# Table of minimum direct gaps for crystals of space group R-3m

Listed here are 10 crystals of space group R-3m with their minimum direct gaps. The values were calculated with LDA (VWN), using FLEUR. Structural relaxation had been carried out earlier with PBEsol. The column of mean atomic mass is fixed by the formula of each crystal and is not a computed result.

```
crystal   minimum direct gap (eV)  mean atomic mass (u)
Pb2TeSe                     0.402                155.24
InCuO2                      0.681                 52.59
LiCu3O2                     1.296                 38.26
Zr3Sn3N8                    1.695                 52.99
CuScO2                      2.200                 35.12
GaAlN2                      2.673                 31.18
RbYS2                       2.742                 59.62
MgO                         4.077                 20.15
CaMgO2                      4.362                 24.10
LiAlO2                      6.534                 16.48
```

In this table the largest minimum direct gap belongs to LiAlO2 (6.534 eV) and the smallest to Pb2TeSe (0.402 eV). Crystals with a higher mean atomic mass tend to have a smaller minimum direct gap, although the relation is not strict. One exception is RbYS2: its mean atomic mass of 59.62 u is higher than the 38.26 u of LiCu3O2, but its minimum direct gap, 2.742 eV, is larger than that of LiCu3O2, 1.296 eV. Among the entries, 3 crystals contain copper. Their mean minimum direct gap is 1.392 eV, while that of the others is 3.212 eV.